# Mean nearest-neighbour distance and surface energy for a set of films with (10-10) faces

For 11 films with (10-10) faces, mean nearest-neighbour distance and surface energy were computed at the PET-MAD-S 1.6 level using UPET 0.3.1 and are summarized in the table.

| crystal | crystal structure | film | mean nearest-neighbour distance (Å) | surface energy (J/m²) |
|---|---|---|---|---|
| Pb4SeS3(10-10) | R-3m | 4.9 Å | 2.7436 | 0.3 |
| InSb(10-10) | wurtzite | 8.0 Å | 2.7908 | 0.4 |
| ZnS(10-10) | wurtzite | 13.1 Å | 2.2884 | 0.5 |
| AuSn(10-10) | NiAs type | 18.8 Å | 2.8133 | 0.7 |
| LiAg(10-10) | NiAs type | 10.2 Å | 2.7071 | 0.8 |
| ZrHf(10-10) | R-3m | 3.7 Å | 2.9706 | 1.7 |
| TaSiC2(10-10) | P6_3mc | 11.1 Å | 1.9256 | 1.8 |
| Co2NiSi6(10-10) | P-3m1 | 13.0 Å | 2.2727 | 2.0 |
| Sc2VN3(10-10) | P-3m1 | 10.7 Å | 2.0467 | 2.7 |
| HfTiN2(10-10) | P-3m1 | 8.9 Å | 2.0659 | 2.7 |
| Ta2C(10-10) | CdI2 type | 10.8 Å | 2.1461 | 3.8 |

- In most cases the mean nearest-neighbour distance is smaller where the surface energy is higher.
- ZrHf(10-10) deviates from this trend: its surface energy (1.7 J/m²) exceeds that of Pb4SeS3(10-10) (0.3 J/m²), yet its mean nearest-neighbour distance (2.9706 Å) is larger than that of Pb4SeS3(10-10) (2.7436 Å).
- The mean nearest-neighbour distance ranges from 1.9256 Å for TaSiC2(10-10) to 2.9706 Å for ZrHf(10-10).